**Crystals that contain tin: calculated formation energy, volume per atom and density of states near the Fermi level**

For this part of the work we calculated the formation energy, volume per atom and density of states near the Fermi level of 20 crystals that contain tin, using LDA as implemented in SIESTA 5.4.2, and the results are collected in the table below. No calculation stands behind the mean atomic mass, which we obtained from the formula of each crystal.

| crystal | structure | formation energy (eV/atom) | volume per atom (Å³) | mean atomic mass (u) | DOS within 0.2 eV of the Fermi level (states/eV per atom) |
|---|---|---|---|---|---|
| SiGe6Sn3 | R3m | 0.0603 | 25.763 | 82.00 | 0.040 |
| Si4Ge2SnC3 | Imm2 | 0.2464 | 15.712 | 41.23 | 0.177 |
| GeSn3Pb4 | P2 | 0.2041 | 35.776 | 157.19 | 0.179 |
| Sn3TeSe5 | P3m1 | -0.3089 | 25.725 | 97.62 | 0.243 |
| InAg6Sn | P4/mmm | -0.0392 | 17.497 | 110.09 | 0.251 |
| GeSn4C | Imm2 | 0.6160 | 25.507 | 93.25 | 0.308 |
| Sr2NbSnO6 | P4/mmm | -3.0129 | 13.116 | 48.29 | 0.314 |
| In2SnTe4 | R-3m | -0.2756 | 29.920 | 122.68 | 0.357 |
| AgSnPb | Fmmm | 0.0093 | 23.716 | 144.59 | 0.375 |
| Ni3Sn4 | C2/m | -0.2080 | 17.112 | 92.99 | 0.387 |
| MoSnTe4 | P-6m2 | -0.0483 | 26.918 | 120.84 | 0.393 |
| Li3ZnPt3Sn | Pmm2 | -0.4793 | 14.379 | 98.77 | 0.397 |
| Nb2SnPbO6 | P4/mmm | -2.3837 | 12.908 | 60.77 | 0.400 |
| SnC | rock salt | 1.2762 | 13.396 | 65.36 | 0.431 |
| SnC | WC type | 1.6424 | 14.309 | 65.36 | 0.453 |
| Sr2RuSnO6 | C2/m | -2.4106 | 12.454 | 49.10 | 0.477 |
| CoNi2Cu3Sn2 | Pm | -0.0036 | 12.640 | 75.55 | 0.589 |
| NbSiSnC | R3m | 0.5833 | 16.286 | 62.93 | 0.685 |
| Fe3Sn | Cu3Au type | 0.1512 | 12.755 | 71.56 | 0.930 |
| Ti3Sn | P6_3/mmc | -0.3599 | 16.925 | 65.58 | 1.015 |

Of all the entries, GeSn3Pb4 shows the largest volume per atom, namely 35.776 Å³, and Sr2RuSnO6 the smallest, namely 12.454 Å³. There is a general tendency for the mean atomic mass to be higher where the volume per atom is larger, even if not every crystal follows it.

The comparison between Si4Ge2SnC3 and CoNi2Cu3Sn2 runs the other way. Although the volume per atom of Si4Ge2SnC3 is larger, at 15.712 Å³ against 12.640 Å³, its mean atomic mass is lower, at 41.23 u against 75.55 u. Taking the mean volume per atom separately, we obtain 27.521 Å³ for the 3 crystals that contain tellurium and 17.662 Å³ for all others.